## Computed mean nearest-neighbour distance and density for crystals that contain tungsten

Calculated mean nearest-neighbour distance and density for 9 crystals that contain tungsten follow. Method: PET-OMAD-S+D3(BJ), program: UPET. Atomic masses were taken from the formulas. They are not calculation output.

| crystal | structure | mean nearest-neighbour distance (Å) | mean atomic mass (u) | density (g/cm³) |
|---|---|---|---|---|
| WTeS | R3m | 2.5022 | 114.50 | 9.90 |
| WMoTe2S2 | P3m1 | 2.5233 | 99.85 | 8.56 |
| W3MoS8 | Imm2 | 2.3851 | 75.33 | 7.59 |
| W3MoS8 | P-6m2 | 2.3861 | 75.33 | 7.60 |
| WO2 | R3m | 2.0295 | 71.95 | 10.58 |
| WMo2S6 | P3m1 | 2.3824 | 63.12 | 6.44 |
| Cu2WS4 | I-42m | 2.2421 | 62.74 | 5.41 |
| MgWO4 | P2/c | 1.8745 | 45.36 | 7.00 |
| WSi2GeO8 | Pm | 1.8186 | 36.72 | 6.85 |

At the top of the mean nearest-neighbour distance range is WMoTe2S2 with 2.5233 Å. At the bottom is WSi2GeO8 with 1.8186 Å. A larger mean nearest-neighbour distance generally goes with a higher mean atomic mass, though not in every case. An exception: WMoTe2S2 has a larger mean nearest-neighbour distance than WTeS (2.5233 Å, 2.5022 Å), while its mean atomic mass of 99.85 u is lower than the 114.50 u of WTeS.